### Worked example: mean nearest-neighbour distances of crystals that contain lead

This exercise uses 8 crystals that contain lead. Their mean nearest-neighbour distances come from calculations with PBEsol in VASP 6.6.1. The mean atomic mass was worked out from the formula. It is not a result of the calculations.

| crystal | structure | mean atomic mass (u) | mean nearest-neighbour distance (Å) |
|---|---|---|---|
| Pb4TeSeS2 | Pmmm | 137 | 3.019 |
| Pb4Se3S | Pmm2 | 137 | 2.999 |
| NbFe6Pb6 | P6/mmm | 129 | 2.749 |
| HfTa2PbSe8 | Cm | 115 | 2.488 |
| Nb4Co4SnPb3 | P-43m | 112 | 2.569 |
| Hg2GePbO6 | R32 | 78 | 2.043 |
| Hf2Si3PbN8 | C2 | 54 | 1.807 |
| Ru3PbO8 | C2/m | 53 | 1.957 |

Of all the crystals, Pb4TeSeS2 has the largest mean nearest-neighbour distance. It is 3.019 Å. At the other end stands Hf2Si3PbN8, with 1.807 Å. The mean nearest-neighbour distance and the mean atomic mass mostly rise together. A crystal with a larger mean nearest-neighbour distance usually has a higher mean atomic mass. Not every pair follows the trend. Take Nb4Co4SnPb3 and HfTa2PbSe8, with a mean nearest-neighbour distance of 2.569 Å and 2.488 Å. The mean atomic mass values are 112 u and 115 u. So the mean atomic mass of Nb4Co4SnPb3 is lower, against the trend.